Using HSE06 in the unnamed plane-wave code, the maximum atomic spin moment and maximum gap near the Fermi level were calculated for 7 point defects in crystals that contain indium, and these values make up the table below. These calculations start from crystal structures which had been relaxed with r2SCAN beforehand.

\begin{tabular}{lrrrr}
\hline
crystal & crystal structure & defect & max. spin moment of an atom (μB) & max. gap near the Fermi level (eV) \\
\hline
InGaZnO4 & R3m & Au-doped, cell of 28 atoms & 1.0 & 1.827 \\
MgInAg2F7 & Imma & Ti-doped, cell of 44 atoms & 0.8 & 2.543 \\
Al2GaInO6 & R3 & In vacancy, cell of 39 atoms & 0.7 & 2.865 \\
ScInN2 & R-3m & Sc vacancy, cell of 27 atoms & 0.3 & 2.680 \\
MgAlInSe4 & I-4 & Ge-doped, cell of 56 atoms & 0.2 & 1.749 \\
Ga3InN4 & P6\_3mc & Ga interstitial, cell of 49 atoms & 0.1 & 1.736 \\
Al5In3N8 & Pm & N vacancy (site 3 of 8), cell of 31 atoms & 0.0 & 1.516 \\
\hline
\end{tabular}

There is a tendency in the table for a larger maximum gap near the Fermi level to go together with a larger maximum atomic spin moment, even if not every crystal fits it. Not all crystals fit this pattern, as the case of the In vacancy in Al2GaInO6 and Au-doped InGaZnO4 shows: the maximum gap near the Fermi level of the In vacancy in Al2GaInO6 is larger (2.865 eV against 1.827 eV), while its maximum atomic spin moment is smaller (0.7 μB against 1.0 μB). Among the 3 crystals that contain nitrogen, the maximum atomic spin moment averages 0.1 μB, whereas the other crystals average 0.7 μB.